# Numerical results for crystals that contain boron: band gap and maximum zone-centre phonon frequency without LO shift

For 16 crystals that contain boron, the band gap and maximum zone-centre phonon frequency without LO shift were calculated with r2SCAN, using the unnamed plane-wave code, and are listed below.

```
crystal           band gap (eV)  max. phonon at Γ, no LO shift (cm⁻¹)
Al2BN3 (P6_3mc)             5.0                                  1186
LiAgB2S4 (I-4)              2.4                                   664
AlCu2BS4 (I-4)              2.1                                   604
B4PN3 (P-43m)               2.1                                  1191
AuBS2 (I-42d)               1.8                                   620
BP (zinc blende)            1.4                                   818
B4P3N (R3m)                 1.1                                   981
Al3B2AsP4 (R3m)             0.8                                   713
GaBP2 (P-4m2)               0.7                                   682
InBP2 (P-4m2)               0.5                                   645
Ga3B2As5 (R3m)              0.3                                   659
B13C2 (R-3m)                0.0                                  1575
LaAg3B2 (P6/mmm)            0.0                                   410
W2SiB (P-6m2)               0.0                                   689
Pt2BC2 (I4/mmm)             0.0                                  1545
TaB2 (P6/mmm)               0.0                                   805
```

The 3 crystals that contain nitrogen have a mean band gap of 2.7 eV, the others a mean of 0.8 eV. No consistent trend connects the band gap with the maximum zone-centre phonon frequency without LO shift here.